Using PBEsol as implemented in VASP, we computed the gap between filled and empty levels, change in volume per atom, maximum atomic spin moment and distance to the site's neighbours of 7 point defects in crystals that contain selenium. The table below summarizes these values.

```
crystal      crystal structure                                             defect  gap between filled and empty levels (eV)  change in volume (%)  max. spin moment of an atom (μB)  mean distance to neighbours (Å)
Mg2SeS                     R3m                         In-doped, cell of 28 atoms                                      0.00                 1.953                              0.24                            2.702
Sn2SeO3                   R-3m                         As-doped, cell of 24 atoms                                      0.00                 0.793                              0.28                            2.659
Al2Se3                      Cc                         As-doped, cell of 30 atoms                                      0.02                -0.203                              0.32                            2.402
Mg4TeSe3                    Cm  8.33% Sb, −1.5% biaxial strain in the (001) plane                                      0.11                 0.330                              0.25                            2.752
CdSe2                     Pa-3                          I-doped, cell of 24 atoms                                      0.21                 2.221                              0.35                            2.927
CdSe               zinc blende                                           6.25% Mn                                      0.30                -1.064                              4.19                            2.503
Cs2TiCu2Se4           P4_2/mcm                         Mn-doped, cell of 36 atoms                                      0.34                 0.540                              3.56                            2.478
```

As a rule, though not without exceptions, a larger gap between filled and empty levels goes along with a larger maximum atomic spin moment in this set. Compare Mg4TeSe3 with 8.33% Sb with As-doped Sn2SeO3. The gap between filled and empty levels is larger for Mg4TeSe3 with 8.33% Sb (0.11 eV against 0.00 eV), but the maximum atomic spin moment of Mg4TeSe3 with 8.33% Sb is smaller (0.25 μB against 0.28 μB).